Calculated with PET-OMat-S in UPET, the bulk modulus, mean nearest-neighbour distance, maximum zone-centre phonon frequency without LO shift and Debye temperature of 19 crystals of space group Amm2 are listed here.

| crystal | bulk modulus (GPa) | mean nearest-neighbour distance (Å) | max. phonon at Γ, no LO shift (cm⁻¹) | elastic Debye temperature (K) |
|---|---|---|---|---|
| ZrNbCu2 | 126.2 | 2.6221 | 245.2 | 190.26 |
| Si7Sn | 77.3 | 2.3925 | 482.4 | 483.20 |
| In4SbAs2P | 45.7 | 2.6577 | 271.5 | 226.51 |
| MnZn3Te3Se | 43.8 | 2.5929 | 192.1 | 202.24 |
| CuAg3Pd2Sn2 | 101.1 | 2.8494 | 168.9 | 202.50 |
| Co3Cu3Sn2 | 131.2 | 2.5737 | 237.2 | 334.60 |
| CuAg3Au2Sn2 | 83.2 | 2.8683 | 151.4 | 127.66 |
| CrCoB2 | 281.8 | 1.9761 | 759.5 | 795.32 |
| ZrHfTi2Si8 | 125.5 | 2.5426 | 434.4 | 536.94 |
| FeCo2NiB4 | 279.4 | 1.9555 | 713.8 | 721.69 |
| Mn3Ru3Ge2 | 148.7 | 2.6011 | 271.8 | 344.54 |
| ScNbSi2 | 110.5 | 2.6618 | 362.3 | 369.80 |
| Ni2Pt4SiGe2 | 172.2 | 2.4227 | 378.2 | 254.47 |
| TiTaCo12W2 | 224.1 | 2.5192 | 273.7 | 482.72 |
| HfTi3N2 | 191.7 | 2.1137 | 582.0 | 539.75 |
| Co5RuW2 | 257.3 | 2.5316 | 293.7 | 465.16 |
| Pd2Pt4Ge3 | 169.8 | 2.5279 | 238.9 | 204.40 |
| TaRe2WP4 | 215.1 | 2.4564 | 436.8 | 409.97 |
| GdScSi2 | 87.5 | 2.6738 | 351.4 | 390.25 |

Where the mean nearest-neighbour distance is larger, the bulk modulus is mostly lower. An exception is Mn3Ru3Ge2. Its mean nearest-neighbour distance, 2.6011 Å, is larger than that of Si7Sn, 2.3925 Å, but its bulk modulus, 148.7 GPa, is higher than the 77.3 GPa of Si7Sn.

CuAg3Pd2Sn2 and MnZn3Te3Se are also an exception: CuAg3Pd2Sn2 has the larger mean nearest-neighbour distance (2.8494 Å against 2.5929 Å), yet its bulk modulus is higher (101.1 GPa against 43.8 GPa). With mean nearest-neighbour distance 2.5426 Å for ZrHfTi2Si8 and 2.5316 Å for Co5RuW2, the two are close, yet their bulk moduli differ clearly: 125.5 GPa against 257.3 GPa. Bulk modulus ranges from 43.8 GPa for MnZn3Te3Se to 281.8 GPa for CrCoB2.